### A survey of volume per atom and density in crystals that contain hydrogen

Calculations with PBE in VASP supplied the volume per atom and density for the 12 crystals that contain hydrogen listed here. The column for mean atomic mass stands apart from the others, since it is obtained from the formula alone.

```
crystal   structure  volume per atom (Å³)  density (g/cm³)  mean atomic mass (u)
AlH2       I4_1/amd                 10.61              1.5                  9.67
BaBe5H10         Pm                  9.23              2.2                 12.03
NaRhH6         Pm-3                  7.82              3.5                 16.49
SnH5         P4/mmm                  9.15              3.7                 20.62
Mg8H          I-4m2                 20.82              1.7                 21.72
ZnGaSiH        P3m1                 16.70              4.1                 41.05
CsH2            P-1                 38.97              1.9                 44.98
MgRh2H2      P4/mmm                 13.98              5.5                 46.43
BaH       CsCl type                 23.58              4.9                 69.17
BiH2         P6/mmm                 25.82              4.5                 70.33
Bi2H3         P-3m1                 15.28              9.2                 84.20
Ta4H3         P-4m2                 12.75             13.5                103.83
```

There is a general tendency for the density to be higher where the mean atomic mass is higher. The tendency does not hold everywhere. For CsH2, the mean atomic mass is 44.98 u, above the 20.62 u of SnH5, but the density of CsH2, 1.9 g/cm³, is lower than that of SnH5, 3.7 g/cm³. Density is the mean atomic mass divided by the volume per atom. For CsH2 the volume per atom is 38.97 Å³, while for SnH5 it is 9.15 Å³, and this difference more than offsets the heavier atoms of CsH2, making it the less dense crystal. The density ranges from 1.5 g/cm³ for AlH2 to 13.5 g/cm³ for Ta4H3.